Below you will find 8 crystals of two elements. Their elastic constant C11 and elastic constant C44 were calculated with PET-OMat-S, and UPET was the program used.

| crystal | C11 (GPa) | C44 (GPa) |
|---|---|---|
| NaI (zinc blende) | 12.0 | 2.88 |
| Al2Cd (CdI2 type) | 93.3 | 5.20 |
| PtTe2 (Pa-3) | 109.5 | 19.47 |
| Au7Pd (Fm-3m) | 150.7 | 21.73 |
| Fe3Sb (Cu3Au type) | 143.7 | 65.69 |
| IrAs3 (Im-3) | 224.5 | 70.80 |
| PtRu7 (P4/mmm) | 447.3 | 112.77 |
| MnAl (P4/mmm) | 299.5 | 119.09 |

The highest elastic constant C44 belongs to MnAl, at 119.09 GPa. At the other end sits NaI, whose elastic constant C44 of 2.88 GPa is the lowest in the table. Next, compare elastic constant C44 and elastic constant C11. In this table, a higher elastic constant C44 usually goes along with a higher elastic constant C11. Exceptions do occur, such as Fe3Sb compared with Au7Pd. With 65.69 GPa against 21.73 GPa, Fe3Sb has the higher elastic constant C44, but its elastic constant C11 (143.7 GPa) is lower than that of Au7Pd (150.7 GPa).